### Table of formation energy and density of states near the Fermi level for crystals of space group Imm2

All entries in the table come from PBEsol calculations in GPAW 26.7.0 and give the formation energy and density of states near the Fermi level of 13 crystals of space group Imm2.

<table>
<tr><th>crystal</th><th>formation energy (eV/atom)</th><th>DOS within 0.2 eV of the Fermi level (states/eV per atom)</th></tr>
<tr><td>ZrHfTiN3</td><td>-1.887</td><td>0.376</td></tr>
<tr><td>ZrHfNbN3</td><td>-1.697</td><td>0.320</td></tr>
<tr><td>HfTi2CN2</td><td>-1.581</td><td>0.359</td></tr>
<tr><td>Zn4SnO5</td><td>-1.320</td><td>0.034</td></tr>
<tr><td>Zr3Hf2SiCN3</td><td>-1.293</td><td>0.315</td></tr>
<tr><td>HfTaVC3</td><td>-0.656</td><td>0.387</td></tr>
<tr><td>HfTaWC3</td><td>-0.531</td><td>0.330</td></tr>
<tr><td>TaNbMoC3</td><td>-0.417</td><td>0.412</td></tr>
<tr><td>NiPt</td><td>-0.053</td><td>1.558</td></tr>
<tr><td>BiSbTe2Se</td><td>-0.048</td><td>0.648</td></tr>
<tr><td>Si2GeSnC2</td><td>0.214</td><td>0.250</td></tr>
<tr><td>GeSnC</td><td>0.571</td><td>0.318</td></tr>
<tr><td>Cd2ReC2</td><td>1.075</td><td>0.390</td></tr>
</table>

Compared across the table, formation energy and density of states near the Fermi level follow no evident pattern. A mean formation energy of -1.615 eV/atom holds for the 4 crystals that contain nitrogen, compared with -0.129 eV/atom for the remaining ones. The highest formation energy in the table belongs to Cd2ReC2 (1.075 eV/atom), the lowest formation energy to ZrHfTiN3 (-1.887 eV/atom).